## Calculated transverse speed of sound, basal-plane phonon-limited resistivity at 300 K and minimum optical phonon frequency of crystals that contain niobium

For 10 crystals that contain niobium, the transverse speed of sound, basal-plane phonon-limited resistivity at 300 K and minimum optical phonon frequency were obtained from PBEsol calculations carried out with the unnamed plane-wave code, and the results are collected in the following table.

```
crystal    structure  transverse speed of sound (km/s)  basal-plane phonon-limited resistivity at 300 K (μΩ cm)  min. optical phonon at Γ (cm⁻¹)
Ti2NbCN2        P3m1                               5.6                                                       24                           160.17
TiTaNb2C4      I-4m2                               5.0                                                       16                           163.32
Ta2Nb2CN3       P3m1                               4.3                                                       43                           102.52
Nb2AlN      P6_3/mmc                               4.2                                                       34                            85.67
Hf2NbAlN4      I-4m2                               4.1                                                       19                           139.47
ZrHf2NbN4      I-4m2                               3.9                                                       27                           128.66
NbNi2Rh       P4/mmm                               3.4                                                       10                           151.18
TaNbN           P3m1                               3.3                                                       15                           137.13
NbMo2          P-3m1                               3.2                                                        4                           203.98
Nb5Mo3        P4/mmm                               2.8                                                        6                            59.20
```

A higher transverse speed of sound is usually accompanied by a higher basal-plane phonon-limited resistivity at 300 K in this table. Not every pair follows the trend. TiTaNb2C4, whose transverse speed of sound is higher than that of ZrHf2NbN4 (5.0 km/s versus 3.9 km/s), has a basal-plane phonon-limited resistivity at 300 K of 16 μΩ cm, which is lower than the 27 μΩ cm found for ZrHf2NbN4. The same irregularity appears in the comparison of Ti2NbCN2 with Ta2Nb2CN3, where Ti2NbCN2 combines the higher transverse speed of sound (5.6 km/s, against 4.3 km/s) with a basal-plane phonon-limited resistivity at 300 K that is lower (24 μΩ cm, against 43 μΩ cm). Among the crystals in the table, Ta2Nb2CN3 has the highest basal-plane phonon-limited resistivity at 300 K, at 43 μΩ cm, while NbMo2 has the lowest, at 4 μΩ cm.